# Mean nearest-neighbour distance, minimum direct gap and ionisation energy across films with (100) faces that contain oxygen

The table below lists mean nearest-neighbour distance, minimum direct gap and ionisation energy for 10 films with (100) faces that contain oxygen, all calculated with r2SCAN in the unnamed code.

| crystal | crystal structure | film | mean nearest-neighbour distance (Å) | minimum direct gap (eV) | ionisation energy (eV) |
|---|---|---|---|---|---|
| Sr3SiO(100) | Pnma | 14.1 Å | 2.644 | 0.268 | 1.842 |
| Ca4P2O(100) | I4/mmm | 11.3 Å | 2.509 | 0.433 | 2.957 |
| ZrO2(100) | P2_1/c | 15.2 Å | 2.059 | 3.973 | 7.540 |
| ZrHfO4(100) | P2_1 | 15.3 Å | 2.052 | 4.018 | 7.529 |
| PbO2(100) | Pbcn | 5.1 Å | 2.035 | 0.918 | 7.701 |
| HfO2(100) | P2_1/c | 10.0 Å | 2.029 | 4.230 | 7.545 |
| ZnO(100) | P4_2/mnm | 11.0 Å | 1.900 | 1.405 | 5.742 |
| NbGaO4(100) | I-4m2 | 3.8 Å | 1.877 | 4.580 | 8.172 |
| ZnAlNO(100) | Pca2_1 | 13.7 Å | 1.836 | 2.223 | 5.649 |
| ThHfSi2O8(100) | I-4m2 | 3.4 Å | 1.714 | 4.335 | 7.254 |

Mean nearest-neighbour distance and minimum direct gap tend to move in opposite directions here: where the mean nearest-neighbour distance is larger, the minimum direct gap is mostly smaller. Not every pair follows it. For ZrHfO4(100) the mean nearest-neighbour distance is 2.052 Å and for ZnO(100) it is 1.900 Å, but the minimum direct gap of ZrHfO4(100) (4.018 eV) is larger than that of ZnO(100) (1.405 eV). ZrO2(100) and PbO2(100) have nearly the same mean nearest-neighbour distance (2.059 Å and 2.035 Å) but clearly different minimum direct gaps: 3.973 eV and 0.918 eV. The mean nearest-neighbour distance of Sr3SiO(100) is largest in the table at 2.644 Å, while that of ThHfSi2O8(100) is smallest at 1.714 Å.